## A table of formation energy and mean nearest-neighbour distance for crystals of three elements

The table below lists the formation energy and mean nearest-neighbour distance of 12 crystals of three elements, all calculated with PBEsol in VASP 6.6.1.

```
crystal,structure,formation energy (eV/atom),mean nearest-neighbour distance (Å)
YbMn2Sb2,P-3m1,-0.241,2.700
CoIrSi2,P2_1,-0.665,2.356
Ta2PdO6,P-42_1m,-2.232,1.938
BeGeP2,P3m1,-0.198,2.199
LiMn4O8,R-3m,-1.806,1.922
Cu3PS4,P2_1,-0.209,2.150
Ge4P5N3,R3,0.162,1.934
Ti4Cu3Ir,P4/mmm,-0.278,2.635
TaVO4,I4_1md,-2.696,1.970
CePt2Si2,P4/nmm,-1.123,2.572
NaAuTe4,P2/c,-0.224,2.743
Lu3ScOs8,P3m1,-0.348,2.714
```

No crystal here goes above the formation energy of Ge4P5N3, which is 0.162 eV/atom, or below that of TaVO4, which is −2.696 eV/atom. We looked for a connection between the mean nearest-neighbour distance and the formation energy in these data, but there is no clear one.